Table of point defects in crystals that contain cadmium with distance to the site's neighbours and change in volume per atom

The table lists distance to the site's neighbours and change in volume per atom for 13 point defects in crystals that contain cadmium. We compute all values with PET-MAD-S 1.6 in UPET 0.3.1.

```
crystal     crystal structure                                                                defect  mean distance to neighbours (Å)  change in volume (%)
ZnCdO2                   R-3m                                                              7.14% Cl                            2.547                 4.876
CdHgTeS                   R3m                                             P-doped, cell of 28 atoms                            2.485                -0.356
CdCu2GeTe4                 C2  As-doped, +0.75% biaxial strain in the (110) plane, cell of 40 atoms                            2.462                -0.726
ZnCd2Se3                 P3m1                                            Mg-doped, cell of 36 atoms                            2.612                 0.745
Cd3SeS2                    Cm                                            As-doped, cell of 36 atoms                            2.553                 0.171
Cd4Te3Se                  R3m                                             P-doped, cell of 32 atoms                            2.530                -0.837
TiCd                   P4/nmm                                                              12.5% Pb                            3.098                 2.666
Cd4SiSnO8               F-43m                                                                25% In                            2.237                -0.053
CdCu2GeSe4              I-42m                                            Sb-doped, cell of 32 atoms                            2.641                 2.119
MgZn4CdO6                P3m1                                            Al-doped, cell of 36 atoms                            1.803                -1.074
CdSe                rock salt                                            In-doped, cell of 54 atoms                            2.795                 0.111
Cd3Se2S                    Cm                                                              8.33% Br                            2.891                 0.675
Cd2SeS                   P3m1                                                              8.33% As                            2.559                 0.099
```

We see a general tendency for a larger change in volume per atom to go with a larger distance to the site's neighbours. Not every pair follows the pattern. For ZnCdO2 with 7.14% Cl and In-doped CdSe, the changes in volume per atom are 4.876 % and 0.111 %, so ZnCdO2 with 7.14% Cl has the larger change in volume per atom, yet the distances to the site's neighbours are 2.547 Å and 2.795 Å, and the distance to the site's neighbours of ZnCdO2 with 7.14% Cl is the smaller one. Mean distance to the site's neighbours: 2.196 Å for the 3 crystals that contain oxygen, 2.663 Å for all others. The distance to the site's neighbours spans from 1.803 Å for Al-doped MgZn4CdO6 to 3.098 Å for TiCd with 12.5% Pb.